This table covers 11 crystals that contain cadmium. The columns give elastic constant C13, volume per atom and Poisson's ratio, calculated with PET-OMat-S using UPET.

\begin{tabular}{lrrrr}
\hline
crystal & structure & C13 (GPa) & volume per atom (Å³) & Poisson's ratio \\
\hline
CdCuO2 & P4/mmm & 119 & 11.9 & 0.397 \\
BeCdSi2P4 & I-4 & 60 & 19.2 & 0.247 \\
Cd2SiSnP4 & I-4 & 50 & 23.9 & 0.278 \\
CdCuS2 & R3m & 49 & 21.5 & 0.391 \\
MgZnCd2S4 & I-4 & 48 & 23.8 & 0.332 \\
MgZn2CdS4 & P3m1 & 39 & 22.4 & 0.330 \\
CdCuAgSiTe4 & I-4 & 35 & 30.5 & 0.327 \\
Cd3SnTe2S2 & P4/mmm & 33 & 26.2 & 0.309 \\
HgCdSe2 & R3m & 28 & 30.4 & 0.348 \\
MgCdTe2 & P3m1 & 22 & 35.4 & 0.337 \\
Rb5Cd2As3 & I4/mmm & 10 & 34.8 & 0.262 \\
\hline
\end{tabular}

The Poisson's ratio ranges from 0.247 for BeCdSi2P4 to 0.397 for CdCuO2. No clear pattern links the volume per atom to the Poisson's ratio in this set.

The volume per atom hardly separates MgCdTe2 (35.4 Å³) from Rb5Cd2As3 (34.8 Å³). The Poisson's ratio does, at 0.337 and 0.262. Averaged over the 3 crystals that contain copper, the Poisson's ratio is 0.372. The remaining crystals give 0.305.